Crystals that contain sulfur: bulk modulus, volume per atom and maximum zone-centre phonon frequency without LO shift

For 15 crystals that contain sulfur, we calculated the bulk modulus, volume per atom and maximum zone-centre phonon frequency without LO shift. The calculations used PBE+D3(BJ) and were carried out in the unnamed code.

| crystal | structure | bulk modulus (GPa) | volume per atom (Å³) | max. phonon at Γ, no LO shift (cm⁻¹) |
|---|---|---|---|---|
| P4SeS5 | Cm | 28.7 | 19.1 | 443 |
| TaWS4 | P-3m1 | 62.4 | 18.1 | 420 |
| TiPtSe2S2 | Pm | 46.2 | 19.4 | 373 |
| GaS | P6_3/mmc | 34.5 | 21.6 | 358 |
| Ga3SeS2 | C2/m | 32.8 | 22.6 | 353 |
| ZrSnS4 | P-3m1 | 37.5 | 22.2 | 352 |
| HfPt3S8 | C2/m | 43.0 | 19.3 | 341 |
| ZrPtSe2S2 | Pm | 42.8 | 20.9 | 337 |
| GaInS2 | R3m | 31.2 | 23.7 | 322 |
| BiSbS2I2 | Pmn2_1 | 22.1 | 29.4 | 309 |
| Zr2TeSeS2 | Pm | 33.0 | 24.4 | 305 |
| Cu2TeS | P4mm | 45.1 | 18.3 | 288 |
| In8Se5S3 | P3m1 | 28.1 | 28.1 | 268 |
| Bi2Sb2Te3S3 | C2/m | 33.6 | 28.9 | 233 |
| BiSbTe2S | R3m | 40.2 | 29.7 | 203 |

Crystals with a higher maximum zone-centre phonon frequency without LO shift tend to have a smaller volume per atom. Ga3SeS2 and Cu2TeS go against this tendency. Ga3SeS2 has the higher maximum zone-centre phonon frequency without LO shift, 353 cm⁻¹ against 288 cm⁻¹. Yet its volume per atom is larger, 22.6 Å³ against 18.3 Å³. The volume per atom is largest for BiSbTe2S (29.7 Å³) and smallest for TaWS4 (18.1 Å³).